**Ionisation energy, effective electron mass, band gap and electron affinity across a set of single layers**

Below, ionisation energy, effective electron mass, band gap and electron affinity for 9 single layers. All of it was calculated in GPAW 26.7.0 at the MS2 level. We used structures already relaxed with r2SCAN and did not relax them again.

```
crystal	ionisation energy (eV)	electron mass (mₑ)	band gap (eV)	electron affinity (eV)
NiH2O2	2.615	0.693	1.44	1.17
ZnH2O2	3.935	0.539	2.58	1.35
CdH2O2	4.555	0.439	2.57	1.98
CaH2O2	5.133	0.762	4.19	0.94
Ga8Te2Se5S	5.870	0.209	2.17	3.70
Ga8Se5S3	6.153	0.362	2.49	3.66
ZnI2	6.324	0.393	2.31	4.01
CdI2	6.592	0.491	2.83	3.76
MgI2	6.737	0.398	4.23	2.50
```

A larger effective electron mass usually comes with a smaller electron affinity here, with some exceptions. ZnI2 breaks this: its effective electron mass is larger than that of Ga8Te2Se5S, 0.393 mₑ against 0.209 mₑ, yet its electron affinity is larger, 4.01 eV against 3.70 eV. The same thing happens with CdI2 and Ga8Se5S3. CdI2 has the larger effective electron mass of the two, 0.491 mₑ compared with 0.362 mₑ, and still its electron affinity of 3.76 eV is larger than that of Ga8Se5S3, which is 3.66 eV. Looking at effective electron mass, the range runs from 0.209 mₑ for Ga8Te2Se5S up to 0.762 mₑ for CaH2O2. For the 4 crystals that contain oxygen, the mean effective electron mass comes to 0.608 mₑ. The others average 0.371 mₑ.